Below are mean nearest-neighbour distance and maximum atomic spin moment for 12 films with (100) faces that contain germanium. These are calculated values, obtained with PBE in GPAW 26.7.0.

| crystal | crystal structure | film | mean nearest-neighbour distance (Å) | max. spin moment of an atom (μB) |
|---|---|---|---|---|
| Mn3Al5Fe2Ge5(100) | – | 10 Å, Fe at the surface | 2.488 | 2.27 |
| MnGeSn(100) | P4/nmm | 4.3 Å | 2.653 | 3.38 |
| Mn2FeGe(100) | Ama2 | 6.2 Å | 2.496 | 2.62 |
| MnAlGe(100) | – | 10 Å, Mn at the surface | 2.510 | 2.65 |
| MnGaGe(100) | P4/nmm | 9.9 Å | 2.497 | 2.66 |
| CrGeTe2(100) | Pnnm | 6.8 Å | 2.739 | 3.36 |
| Fe2SiGe(100) | P2_1 | 4.6 Å | 2.346 | 2.01 |
| MgMnGe(100) | P4/nmm | 3.9 Å | 2.541 | 3.11 |
| CeCu2SiGe(100) | I4mm | 4.1 Å | 2.508 | 0.74 |
| LaMnFeGe2(100) | I-4m2 | 6.2 Å | 2.516 | 2.96 |
| Al2Co3Ge(100) | – | 8 Å, Ge at the surface | 2.440 | 1.22 |
| Mn3Cr2Al5Ge5(100) | – | 10 Å, Cr at the surface | 2.517 | 2.35 |

Of all crystals listed, MnGeSn(100) has the largest maximum atomic spin moment (3.38 μB) and CeCu2SiGe(100) the smallest (0.74 μB). Crystals with a larger mean nearest-neighbour distance mostly have a larger maximum atomic spin moment as well. Compare CeCu2SiGe(100) with Mn3Al5Fe2Ge5(100). The mean nearest-neighbour distance is 2.508 Å for CeCu2SiGe(100) and 2.488 Å for Mn3Al5Fe2Ge5(100). The maximum atomic spin moment is 0.74 μB for CeCu2SiGe(100) and 2.27 μB for Mn3Al5Fe2Ge5(100), so CeCu2SiGe(100) has the smaller maximum atomic spin moment despite its larger mean nearest-neighbour distance. The mean maximum atomic spin moment is 2.75 μB for crystals that contain manganese, of which there are 8. For the rest it is 1.83 μB.